Using UPET, the density, formation energy and minimum optical phonon frequency of 15 crystals of space group P-6m2 were calculated with PET-MAD-S 1.6. The results are tabulated below.

```
crystal    density (g/cm³)  formation energy (eV/atom)  min. optical phonon at Γ (cm⁻¹)
Zr3HfN4               8.86                     -1.9648                           102.20
LaMg2Te3F             5.47                     -1.9150                            63.06
ZrHfNb2N4             9.49                     -1.6541                           102.79
TiNb2MoN4             7.73                     -1.1462                           119.20
TaNb6P7               7.11                     -1.1015                            64.57
BaPtSb                8.45                     -1.1006                            51.59
TaNbP2                8.80                     -1.0683                           173.31
MgZr4GeC2             5.65                     -0.7540                            64.77
CdCuPF                5.39                     -0.7426                            46.26
WMoN2                12.78                     -0.3292                            92.40
BeSiN2                2.82                     -0.2628                          -411.29
CuPd2Sb               9.15                     -0.1241                           119.49
Al3Ag                 4.82                     -0.0018                            80.40
Ti9Nb                 4.94                      0.0322                           -49.13
LiY6Sc                3.98                      0.0962                            16.00
```

Where the minimum optical phonon frequency is higher, the density is usually higher too. An exception is seen for TaNbP2 and WMoN2: TaNbP2 has the higher minimum optical phonon frequency of the two (173.31 cm⁻¹ against 92.40 cm⁻¹), yet its density is lower (8.80 g/cm³ against 12.78 g/cm³). Against the tendency as well, a density of 4.82 g/cm³ is computed for Al3Ag, which is lower than the 8.45 g/cm³ of BaPtSb, although the minimum optical phonon frequency of Al3Ag (80.40 cm⁻¹) is higher than that of BaPtSb (51.59 cm⁻¹). The density ranges from 2.82 g/cm³ for BeSiN2 to 12.78 g/cm³ for WMoN2. A negative value in the table below is to be read as an imaginary phonon frequency. Any such value shows that the structure, as given, is not stable.